Results for the elastic constant C44, transverse speed of sound and elastic constant C13 of crystals of space group R3m

Calculations with PET-OMAD-S in UPET gave the elastic constant C44, transverse speed of sound and elastic constant C13 for 18 crystals of space group R3m, which are tabulated below.

```json
[
  {"crystal": "Cd5Te4Se", "C44 (GPa)": 12, "transverse speed of sound (km/s)": 1.54, "C13 (GPa)": 28},
  {"crystal": "ScCdPS", "C44 (GPa)": 7, "transverse speed of sound (km/s)": 1.63, "C13 (GPa)": 54},
  {"crystal": "Rb2IBrO6", "C44 (GPa)": 14, "transverse speed of sound (km/s)": 1.79, "C13 (GPa)": 11},
  {"crystal": "Zn6HgTe7", "C44 (GPa)": 18, "transverse speed of sound (km/s)": 1.82, "C13 (GPa)": 29},
  {"crystal": "NaAsSe2", "C44 (GPa)": 13, "transverse speed of sound (km/s)": 2.06, "C13 (GPa)": 21},
  {"crystal": "ZrSiGeC", "C44 (GPa)": 10, "transverse speed of sound (km/s)": 2.10, "C13 (GPa)": 82},
  {"crystal": "Ga3InSb3As", "C44 (GPa)": 23, "transverse speed of sound (km/s)": 2.15, "C13 (GPa)": 27},
  {"crystal": "InBSbP", "C44 (GPa)": 34, "transverse speed of sound (km/s)": 2.81, "C13 (GPa)": 38},
  {"crystal": "HfTiN2", "C44 (GPa)": 66, "transverse speed of sound (km/s)": 3.03, "C13 (GPa)": 131},
  {"crystal": "Zr2Hf2N3", "C44 (GPa)": 73, "transverse speed of sound (km/s)": 3.04, "C13 (GPa)": 116},
  {"crystal": "MgZnO2", "C44 (GPa)": 36, "transverse speed of sound (km/s)": 3.19, "C13 (GPa)": 83},
  {"crystal": "NiS", "C44 (GPa)": 59, "transverse speed of sound (km/s)": 3.31, "C13 (GPa)": 110},
  {"crystal": "Al5In2P7", "C44 (GPa)": 32, "transverse speed of sound (km/s)": 3.41, "C13 (GPa)": 44},
  {"crystal": "Hf3VC2N2", "C44 (GPa)": 185, "transverse speed of sound (km/s)": 3.68, "C13 (GPa)": 157},
  {"crystal": "Al4AsP3", "C44 (GPa)": 36, "transverse speed of sound (km/s)": 3.89, "C13 (GPa)": 43},
  {"crystal": "YSc3In3N7", "C44 (GPa)": 91, "transverse speed of sound (km/s)": 4.05, "C13 (GPa)": 95},
  {"crystal": "YSc2Al2N5", "C44 (GPa)": 122, "transverse speed of sound (km/s)": 5.36, "C13 (GPa)": 79},
  {"crystal": "B5P3N2", "C44 (GPa)": 160, "transverse speed of sound (km/s)": 6.96, "C13 (GPa)": 88}
]
```

The extremes of the transverse speed of sound were 6.96 km/s for B5P3N2 and 1.54 km/s for Cd5Te4Se. In general, a higher transverse speed of sound went together with a higher elastic constant C44, although not in every case.

The comparison of Al5In2P7 with HfTiN2 ran counter to this: a transverse speed of sound of 3.41 km/s against 3.03 km/s came with an elastic constant C44 of 32 GPa against 66 GPa, so the elastic constant C44 of Al5In2P7 was lower. Averaged over the 6 crystals that contain nitrogen, the transverse speed of sound was 4.35 km/s. The remaining crystals averaged 2.48 km/s.